Below are 8 films with (010) faces. For each, the ionisation energy, surface energy and mean nearest-neighbour distance are given. The values come from PBE calculations in Quantum ESPRESSO.

| crystal | crystal structure | film | ionisation energy (eV) | surface energy (J/m²) | mean nearest-neighbour distance (Å) |
|---|---|---|---|---|---|
| SiO2(010) | Cc | 8.8 Å | 6.6 | 1.723 | 1.58 |
| MgSiN2(010) | Pna2_1 | 9.7 Å | 5.5 | 1.913 | 1.80 |
| GePbO4(010) | Cmmm | 10.3 Å | 7.1 | 0.673 | 1.98 |
| Sc3Al2N5(010) | Immm | 8.9 Å | 3.9 | 0.990 | 2.11 |
| HfPbS3(010) | Pnma | 5.7 Å | 5.7 | 0.494 | 2.47 |
| CuTe2Br(010) | P2_1/c | 4.8 Å | 5.4 | 0.201 | 2.48 |
| CsPbI3(010) | Pnma | 4.9 Å | 6.0 | 0.082 | 3.19 |
| Cs2BrCl(010) | C2/m | 10.2 Å | 5.3 | 0.166 | 3.45 |

The mean nearest-neighbour distance ranges from 1.58 Å for SiO2(010) to 3.45 Å for Cs2BrCl(010). There is a negative tendency. Where the mean nearest-neighbour distance is larger, the surface energy is mostly lower. An exception: MgSiN2(010) has a larger mean nearest-neighbour distance than SiO2(010) (1.80 Å against 1.58 Å). Its surface energy is higher all the same (1.913 J/m² against 1.723 J/m²).